Crystals of space group R3m that contain phosphorus compared by mean nearest-neighbour distance and density

Here we collect calculated mean nearest-neighbour distance and density for 14 crystals of space group R3m that contain phosphorus. The calculations used PBEsol and were run in VASP. The mean atomic mass in the table is not a result of the calculations. It follows directly from the formula.

| crystal | mean nearest-neighbour distance (Å) | density (g/cm³) | mean atomic mass (u) |
|---|---|---|---|
| Al2B3P5 | 2.0416 | 2.7 | 24 |
| Al5SbP2N2 | 2.1196 | 3.4 | 35 |
| AlGaPN | 2.0607 | 3.9 | 35 |
| B4Sb2PN | 1.9262 | 5.1 | 41 |
| AlGa6P4N3 | 2.0998 | 4.5 | 44 |
| AsP | 2.4291 | 4.8 | 53 |
| Al2In3P4N | 2.3441 | 4.2 | 54 |
| ZnRuP2 | 2.2590 | 5.2 | 57 |
| Ga2Sb3P5 | 2.4742 | 4.4 | 66 |
| LiInPI | 2.6961 | 4.8 | 70 |
| In5As2P2N | 2.4512 | 5.4 | 80 |
| NiAgPI | 2.4072 | 6.8 | 81 |
| Ga2In5As6P | 2.5446 | 5.4 | 85 |
| In5SbAsP3 | 2.5870 | 5.2 | 86 |

The mean nearest-neighbour distance and the mean atomic mass tend to go together in this table: a larger mean nearest-neighbour distance usually comes with a higher mean atomic mass. Ga2Sb3P5 and NiAgPI go against this trend. Ga2Sb3P5 has the larger mean nearest-neighbour distance of the two (2.4742 Å against 2.4072 Å), yet its mean atomic mass (66 u) is lower than that of NiAgPI (81 u). Compare AsP and In5As2P2N. Their mean nearest-neighbour distances are almost equal, 2.4291 Å and 2.4512 Å, while the mean atomic mass is 53 u for AsP and 80 u for In5As2P2N.